# Electron affinity, ionisation energy and minimum direct gap for a set of films with (010) faces

The table lists electron affinity, ionisation energy and minimum direct gap for 12 films with (010) faces. All values were calculated with HSE06@PBE in GPAW. Geometries come from a prior relaxation with PBEsol.

```
crystal            crystal structure             film  electron affinity (eV)  ionisation energy (eV)  minimum direct gap (eV)
PbCO3(010)                      Pnma            5.2 Å                   2.390                     7.9                    5.540
Al2GaN3(010)                    Imm2           18.7 Å                   2.897                     6.6                    3.889
Ta2O5(010)                      Pmmn           13.0 Å                   4.020                     6.8                    3.810
Mg2CdO3(010)                    Immm            6.7 Å                   2.864                     6.2                    3.354
Mg3Cd2O5(010)                   Immm            8.9 Å                   3.143                     6.2                    3.139
Li3AuS2(010)                    Ibam           11.2 Å                   1.816                     4.6                    2.807
Y2AlGaN4(010)                     Cm            8.7 Å                   1.875                     4.3                    2.494
AlGa2In2P5(010)                   Cm            7.9 Å                   3.799                     5.9                    2.297
Ga3AsP2(010)                    Imm2           17.5 Å                   4.005                     5.5                    2.203
SiGe(010)                       Imm2  5.9 Å, H-capped                   2.947                     5.0                    2.101
AlGa4InAs2P4(010)                 Cm           17.8 Å                   4.129                     5.6                    1.890
Ge2SnTe3(010)                     Cm            8.5 Å                   3.738                     4.7                    0.957
```

On the whole, minimum direct gap follows ionisation energy: where the ionisation energy is higher, the minimum direct gap tends to be larger. AlGa4InAs2P4(010) and Li3AuS2(010) go against this: AlGa4InAs2P4(010) has the higher ionisation energy of the two (5.6 eV against 4.6 eV), yet its minimum direct gap is smaller, 1.890 eV against 2.807 eV.

SiGe(010) and Y2AlGaN4(010) are another exception. SiGe(010) has the higher ionisation energy (5.0 eV against 4.3 eV), yet its minimum direct gap is smaller, at 2.101 eV compared with 2.494 eV. Of all entries, PbCO3(010) has the largest minimum direct gap (5.540 eV) and Ge2SnTe3(010) the smallest (0.957 eV). Averaged over the 4 crystals that contain oxygen, the minimum direct gap is 3.961 eV. The remaining crystals average 2.330 eV.